### Table of calculated minimum direct gaps: crystals of four elements

This table gives calculated values, not measured ones: the minimum direct gaps of 11 crystals of four elements, obtained with PBE+D3 in SIESTA. All calculations use structures relaxed beforehand with PBE. We take the mean atomic mass from the formula, not from the calculations. Some of the crystals here exist only on paper, and calculations like these do not tell which of them can be made.

```json
[
  {"crystal": "Sb2AsPO10 (C2)", "minimum direct gap (eV)": 2.01, "mean atomic mass (u)": 36.39},
  {"crystal": "NaLaSeO (R3m)", "minimum direct gap (eV)": 2.14, "mean atomic mass (u)": 64.22},
  {"crystal": "Cs3Rb3Br2O2 (Fmmm)", "minimum direct gap (eV)": 0.26, "mean atomic mass (u)": 84.69},
  {"crystal": "BaLiGaF6 (P-31c)", "minimum direct gap (eV)": 6.15, "mean atomic mass (u)": 36.44},
  {"crystal": "MgZnSi2N4 (Pc)", "minimum direct gap (eV)": 3.98, "mean atomic mass (u)": 25.24},
  {"crystal": "Zn4CdSe4S (Imm2)", "minimum direct gap (eV)": 1.28, "mean atomic mass (u)": 72.19},
  {"crystal": "Cs2SnPbI6 (P4/m)", "minimum direct gap (eV)": 1.02, "mean atomic mass (u)": 135.31},
  {"crystal": "AlGaIn2O6 (Cm)", "minimum direct gap (eV)": 1.43, "mean atomic mass (u)": 42.23},
  {"crystal": "InGaZnO4 (R3m)", "minimum direct gap (eV)": 1.19, "mean atomic mass (u)": 44.85},
  {"crystal": "Cs2InCuBr6 (I4/mmm)", "minimum direct gap (eV)": 1.03, "mean atomic mass (u)": 92.36},
  {"crystal": "Mg2SiSnN4 (I-4)", "minimum direct gap (eV)": 2.44, "mean atomic mass (u)": 31.43}
]
```

The table shows a tendency for the mean atomic mass to decrease as the minimum direct gap increases. The tendency does not hold between NaLaSeO and AlGaIn2O6: the minimum direct gap is 2.14 eV for NaLaSeO and 1.43 eV for AlGaIn2O6, but the mean atomic mass is 64.22 u for NaLaSeO and 42.23 u for AlGaIn2O6, so NaLaSeO has the higher mean atomic mass. BaLiGaF6 and Mg2SiSnN4 also depart from the tendency: BaLiGaF6 has the larger minimum direct gap (6.15 eV against 2.44 eV), yet its mean atomic mass is higher (36.44 u against 31.43 u). Cs3Rb3Br2O2 marks the lower end of the minimum direct gap values with 0.26 eV, and BaLiGaF6 the upper end with 6.15 eV.